Below are 13 films that contain selenium. For each one the table gives the mean nearest-neighbour distance and surface energy, as calculated with PET-MAD-S 1.6 in UPET.

| crystal | crystal structure | film | mean nearest-neighbour distance (Å) | surface energy (J/m²) |
|---|---|---|---|---|
| CdSnTeSe(11-20) | R3m | 8.5 Å | 2.72 | 0.2 |
| SnPbSeS(11-20) | R3m | 4.2 Å | 2.68 | 0.2 |
| CdHg4Se5(100) | I-4m2 | 6.6 Å | 2.62 | 0.3 |
| ZnHgTeSe(11-20) | P3m1 | 10.8 Å | 2.52 | 0.2 |
| Zn3Te2Se(11-20) | P3m1 | 8.4 Å | 2.51 | 0.3 |
| Cd5SeS4(100) | Imm2 | 4.2 Å | 2.47 | 0.4 |
| ZnHgSe2(10-10) | P6_3mc | 7.2 Å | 2.46 | 0.3 |
| Zn2Hg2SeS3(11-20) | P3m1 | 10.2 Å | 2.38 | 0.3 |
| ZnCdSeS(11-20) | R3m | 6.1 Å | 2.36 | 0.5 |
| Zn2SeS(11-20) | P3m1 | 3.9 Å | 2.30 | 0.4 |
| Zn5SeS4(11-20) | R3m | 3.9 Å | 2.26 | 0.4 |
| Ga2SeS2(100) | Imm2 | 3.7 Å | 2.22 | 0.4 |
| ScBSe3(100) | I-4m2 | 7.2 Å | 2.22 | 0.3 |

On the whole, mean nearest-neighbour distance and surface energy pull in opposite directions here: where the mean nearest-neighbour distance is larger, the surface energy is usually lower. Exceptions exist. Take Cd5SeS4(100): its mean nearest-neighbour distance, 2.47 Å, is larger than that of ScBSe3(100), 2.22 Å. Yet its surface energy, 0.4 J/m², is higher than that of ScBSe3(100), 0.3 J/m².